The table below lists the elastic constant C13, band gap and volume per atom of 7 crystals of two elements, calculated with BLYP in SIESTA.

<table>
<tr><th>crystal</th><th>structure</th><th>C13 (GPa)</th><th>band gap (eV)</th><th>volume per atom (Å³)</th></tr>
<tr><td>WO3</td><td>P4/nmm</td><td>75</td><td>0.4</td><td>14.77</td></tr>
<tr><td>WO3</td><td>P6/mmm</td><td>32</td><td>0.5</td><td>15.66</td></tr>
<tr><td>Si3N4</td><td>P6_3/m</td><td>88</td><td>4.2</td><td>10.96</td></tr>
<tr><td>VIr</td><td>P4/mmm</td><td>188</td><td>0.0</td><td>14.45</td></tr>
<tr><td>AlN</td><td>wurtzite</td><td>78</td><td>4.2</td><td>10.95</td></tr>
<tr><td>CoRu</td><td>NiAs type</td><td>130</td><td>0.0</td><td>13.06</td></tr>
<tr><td>HfIr</td><td>P4/mmm</td><td>197</td><td>0.0</td><td>18.25</td></tr>
</table>

A larger band gap mostly goes together with a lower elastic constant C13 in this table. The tendency does not hold for Si3N4 and WO3 (P4/nmm): with 4.2 eV the band gap of Si3N4 is larger than the 0.4 eV of WO3 (P4/nmm), while the elastic constant C13 of Si3N4, 88 GPa, is higher than that of WO3 (P4/nmm), 75 GPa. At the two ends of the range in elastic constant C13 are WO3 (P6/mmm), with 32 GPa, and HfIr, with 197 GPa.